## Calculated density of states near the Fermi level, density, mean nearest-neighbour distance and formation energy of crystals that contain ruthenium

The table below lists the density of states near the Fermi level, density, mean nearest-neighbour distance and formation energy of 8 crystals that contain ruthenium, as calculated with MS2 in VASP 6.6.1.

```
crystal    structure  DOS within 0.2 eV of the Fermi level (states/eV per atom)  density (g/cm³)  mean nearest-neighbour distance (Å)  formation energy (eV/atom)
HfPtRuSi2      I-4m2                                                      0.338             11.6                               2.4485                       -0.72
Ti2AlRu3      P4/mmm                                                      0.396              8.5                               2.6160                       -0.81
Ir3Ru3W2       P-6m2                                                      0.429             18.6                               2.6790                       -0.30
ThRu2Sn2      I4/mmm                                                      0.462             10.6                               2.7377                       -0.37
LiIn2Ru      Heusler                                                      0.494              8.4                               2.7834                       -0.20
AlRu            R-3m                                                      0.650              7.7                               2.5660                       -0.34
Ni2RuGe      Heusler                                                      0.947             10.1                               2.4950                        0.05
AgRu       CsCl type                                                      1.436             11.6                               2.6883                        0.93
```

At the extremes of the table are AgRu, whose density of states near the Fermi level of 1.436 states/eV per atom is the highest density of states near the Fermi level listed, and HfPtRuSi2, whose density of states near the Fermi level of 0.338 states/eV per atom is the lowest density of states near the Fermi level. The table shows a broad tendency for the density of states near the Fermi level to follow the formation energy: where the formation energy is higher, the density of states near the Fermi level is usually higher too. HfPtRuSi2 departs from this tendency. Its formation energy is higher than that of Ti2AlRu3 (-0.72 eV/atom against -0.81 eV/atom), yet its density of states near the Fermi level is lower (0.338 states/eV per atom against 0.396 states/eV per atom).